### Computed band gaps for crystals that contain gallium

The table lists the band gaps of 17 crystals that contain gallium, calculated with HSE06 in the unnamed plane-wave code. The calculations rest on structures relaxed earlier with r2SCAN. The mean atomic mass is not a calculated result but follows directly from the chemical formula.

```
crystal      structure  band gap (eV)  mean atomic mass (u)
SrAlGaGe2O8         P3           5.26                 35.20
Ga2CoO4         spinel           3.32                 37.48
AlGa3PN3          P3m1           0.00                 38.64
Ti2GaC        P6_3/mmc           0.00                 44.37
Al2Ga3InP6          Cm           1.25                 46.98
Al4GaCo5        P4/mmm           0.00                 47.23
AlGa2InP4         P3m1           1.86                 50.64
LaLuGa2O6        I-42m           5.35                 54.93
Ga2SbAsN2         P3m1           0.00                 60.69
V3Ga2WC2          P3m1           0.00                 62.52
Ga2TeS2         I4_1md           3.04                 66.23
Ga3In4AsP6          Cm           1.59                 66.37
GaIn3P4             Cm           1.48                 67.26
Ga4CuIr           I422           0.00                 89.11
AlGa2InSb4         R3m           0.58                 96.04
Sc4GaPt3          R-3m           0.00                104.35
GaCuHg2Te4         I-4           0.54                130.61
```

Of the crystals listed, 3 contain oxygen. Their band gap averages 4.64 eV, that of the others 0.74 eV. Between the band gap and the mean atomic mass of these crystals there is no clear connection.